## Gap between filled and empty levels, maximum atomic spin moment and maximum shift of a host atom for a set of point defects in crystals that contain fluorine

The table lists the gap between filled and empty levels, maximum atomic spin moment and maximum shift of a host atom of 13 point defects in crystals that contain fluorine. All values were calculated with r2SCAN in the unnamed plane-wave code.

```
crystal    crystal structure                             defect  gap between filled and empty levels (eV)  max. spin moment of an atom (μB)  max. shift of a host atom (Å)
LaH2F                 P6/mmm        F vacancy, cell of 31 atoms                                     0.704                              0.06                          0.330
La2SbClF2               P4mm        F vacancy, cell of 23 atoms                                     0.354                              0.06                          0.164
KZnF3       cubic perovskite   F interstitial, cell of 36 atoms                                     0.000                              0.08                          1.119
ThNa2F6                P-62m       Na vacancy, cell of 26 atoms                                     0.000                              0.10                          0.588
RbAsF6                   R-3        F vacancy, cell of 23 atoms                                     1.637                              0.12                          0.193
ZnF2                    Pbcn       Zn vacancy, cell of 23 atoms                                     0.000                              0.14                          0.211
LaOF                    R-3m  Cu interstitial, cell of 25 atoms                                     0.543                              0.22                          0.084
LiF                rock salt   F interstitial, cell of 33 atoms                                     2.203                              0.44                          0.873
CuGeF6                   P-1       Cu vacancy, cell of 31 atoms                                     0.000                              1.20                          0.285
KNiF3       cubic perovskite       Ni vacancy, cell of 39 atoms                                     0.000                              1.69                          0.193
MnNiF6                   R-3       Ni vacancy, cell of 31 atoms                                     0.000                              2.64                          0.091
CrF3                    R-3c        F vacancy, cell of 31 atoms                                     0.266                              2.67                          0.068
MnF2                P4_2/mnm        F vacancy, cell of 23 atoms                                     0.707                              4.27                          0.159
```

Here, knowing the gap between filled and empty levels says little about the maximum shift of a host atom.